**Computed values of distance to the site's neighbours, density of states near the Fermi level and change in volume per atom for point defects in crystals that contain niobium**

Below are 9 point defects in crystals that contain niobium with their distance to the site's neighbours, density of states near the Fermi level and change in volume per atom. All values are calculated, with r2SCAN in the unnamed plane-wave code.

```
crystal	crystal structure	defect	mean distance to neighbours (Å)	DOS within 0.4 eV of the Fermi level (states/eV per atom)	change in volume (%)
Ta5NbC3	Cm	20% V	2.082	0.33	-3.24
NbRu3	Cu3Au type	8.33% Co	2.698	1.06	-1.45
TaNb3C3	R3m	V-doped, cell of 28 atoms	2.018	0.35	-1.02
Nb4O5	P4_2/nmc	10% N	2.121	0.35	-0.34
Nb3S4	P6_3/m	Mo-doped, cell of 28 atoms	2.580	0.36	-0.33
Ta2NbP3	Amm2	Ti-doped, cell of 30 atoms	2.521	0.26	-0.05
Hf2Ta3Nb3C8	Cm	6.25% O	2.355	0.27	-0.01
Sr3NbAl2O9	P-3m1	16.7% La	2.716	0.28	0.00
TaNbN2	P-6	C-doped, cell of 36 atoms	2.145	0.09	0.28
```

In this table the largest change in volume per atom belongs to C-doped TaNbN2, with 0.28 %, and the smallest change in volume per atom to Ta5NbC3 with 20% V, with -3.24 %. The change in volume per atom and the density of states near the Fermi level tend to move in opposite directions, with some exceptions. One deviation concerns Mo-doped Nb3S4 and Ta5NbC3 with 20% V: with -0.33 % against -3.24 %, Mo-doped Nb3S4 has the larger change in volume per atom, yet its density of states near the Fermi level, 0.36 states/eV per atom, is higher than the 0.33 states/eV per atom of Ta5NbC3 with 20% V. The tendency likewise fails for Sr3NbAl2O9 with 16.7% La and Ti-doped Ta2NbP3. With 0.00 %, Sr3NbAl2O9 with 16.7% La has the larger change in volume per atom of the two (Ti-doped Ta2NbP3: -0.05 %), and still its density of states near the Fermi level of 0.28 states/eV per atom is higher than the 0.26 states/eV per atom of Ti-doped Ta2NbP3.